Minimum direct gap and effective electron mass for a set of crystals that contain antimony

The table lists the minimum direct gap and effective electron mass of 6 crystals that contain antimony, calculated with WC in SIESTA. The crystal structures were relaxed beforehand with PBEsol. Of the listed quantities, the mean atomic mass is the one that does not depend on the calculations, since the formula determines it.

```
crystal       structure  mean atomic mass (u)  minimum direct gap (eV)  electron mass (mₑ)
Al2Ga3Sb3As2       Imm2                    78                    0.327                0.04
Ga5SbAs2P2         Imm2                    68                    0.458                0.05
Al2Ga2SbAs3        Fmm2                    67                    0.753                0.13
LaIn2SbO6         P-3m1                    59                    2.239                0.65
NbIn2SbO8            P2                    48                    2.334                0.36
Al5SbAs2P2         Imm2                    47                    0.976                0.35
```

The effective electron mass ranges from 0.04 mₑ for Al2Ga3Sb3As2 to 0.65 mₑ for LaIn2SbO6. As a tendency, a larger effective electron mass goes with a larger minimum direct gap. A few crystals may depart from it. Not every pair follows the tendency. LaIn2SbO6 has the larger effective electron mass (0.65 mₑ, compared with 0.36 mₑ for NbIn2SbO8), yet its minimum direct gap is smaller (2.239 eV, compared with 2.334 eV). Averaged over the 3 crystals that contain gallium, the effective electron mass comes to 0.07 mₑ, compared with 0.45 mₑ for the rest.